Using VASP with rSCAN, the density of states near the Fermi level, degree of spin polarisation near the Fermi level and maximum atomic spin moment were calculated for each of 6 crystals that contain antimony, and the table records the results. The calculations started from structures that had been relaxed with PBEsol.

```
crystal             DOS within 0.2 eV of the Fermi level (states/eV per atom)  degree of spin polarisation (%)  max. spin moment of an atom (μB)
EuAgSb (P6_3/mmc)                                                       1.043                            98.91                             6.539
EuAuSb (P6_3/mmc)                                                       0.641                            96.15                             6.531
CaTiCd4Sb4 (P2/m)                                                       0.132                            65.46                             1.427
CrSb (NiAs type)                                                        0.406                            51.19                             3.148
Fe3NiSb4 (P2/m)                                                         0.780                            46.95                             2.125
Fe2Sb2P3Cl3 (Pmm2)                                                      0.500                            38.68                             3.245
```

At one end of the range stood EuAgSb, with a density of states near the Fermi level of 1.043 states/eV per atom, the highest density of states near the Fermi level in the table. At the other end stood CaTiCd4Sb4, with 0.132 states/eV per atom. As a rule, though not without exceptions, the crystals with the larger maximum atomic spin moment were also those with the higher density of states near the Fermi level. Comparing Fe2Sb2P3Cl3 with Fe3NiSb4 gave a counterexample. The maximum atomic spin moment of Fe2Sb2P3Cl3, 3.245 μB, was larger than that of Fe3NiSb4, 2.125 μB, whereas its density of states near the Fermi level, 0.500 states/eV per atom, was lower than the 0.780 states/eV per atom found for Fe3NiSb4. Although their maximum atomic spin moments were close (6.539 μB for EuAgSb, 6.531 μB for EuAuSb), the densities of states near the Fermi level differed clearly: 1.043 states/eV per atom against 0.641 states/eV per atom.